# Table of outward shift of the neighbours and maximum shift of a host atom for point defects in crystals that contain lithium

The outward shift of the neighbours and maximum shift of a host atom given here for 8 point defects in crystals that contain lithium were calculated, with PET-OMAD-S as the method and UPET 0.3.1 as the code.

<table>
<tr><th>crystal</th><th>crystal structure</th><th>defect</th><th>mean outward shift of neighbours (Å)</th><th>max. shift of a host atom (Å)</th></tr>
<tr><td>LiAl2Rh</td><td>Heusler</td><td>Rh vacancy, cell of 31 atoms</td><td>0.027</td><td>0.029</td></tr>
<tr><td>LiGa2Ir</td><td>I4/mmm</td><td>Ir-on-Li antisite, +1.5% biaxial strain in the (001) plane, cell of 32 atoms</td><td>−0.003</td><td>0.044</td></tr>
<tr><td>CaLi2</td><td>cubic Laves</td><td>Ca vacancy, cell of 23 atoms</td><td>−0.005</td><td>0.174</td></tr>
<tr><td>LiHf2InRh4</td><td>R-3m</td><td>Hf-on-Li antisite, cell of 32 atoms</td><td>−0.012</td><td>0.082</td></tr>
<tr><td>LiSbSe2</td><td>R-3m</td><td>Se vacancy, cell of 27 atoms</td><td>−0.043</td><td>0.291</td></tr>
<tr><td>LiZn</td><td>CsCl type</td><td>Zn vacancy, cell of 31 atoms</td><td>−0.120</td><td>0.173</td></tr>
<tr><td>LiPb</td><td>CsCl type</td><td>Pb vacancy, cell of 31 atoms</td><td>−0.156</td><td>0.156</td></tr>
<tr><td>Li2Mg3Au</td><td>P-3m1</td><td>Mg vacancy (14-fold site), cell of 35 atoms</td><td>−0.196</td><td>2.225</td></tr>
</table>

The Mg vacancy in Li2Mg3Au has the largest maximum shift of a host atom in the table, 2.225 Å, and the Rh vacancy in LiAl2Rh the smallest, 0.029 Å. In most cases, the crystal with the larger maximum shift of a host atom has the smaller outward shift of the neighbours. An example that does not fit is the Ca vacancy in CaLi2, whose maximum shift of a host atom (0.174 Å) is larger than that of the Pb vacancy in LiPb (0.156 Å), although its outward shift of the neighbours (−0.005 Å) is larger than that of the Pb vacancy in LiPb (−0.156 Å). Although the maximum shift of a host atom of the Ca vacancy in CaLi2 (0.174 Å) is close to that of the Zn vacancy in LiZn (0.173 Å), their outward shift of the neighbours differs clearly, −0.005 Å for the Ca vacancy in CaLi2 and −0.120 Å for the Zn vacancy in LiZn.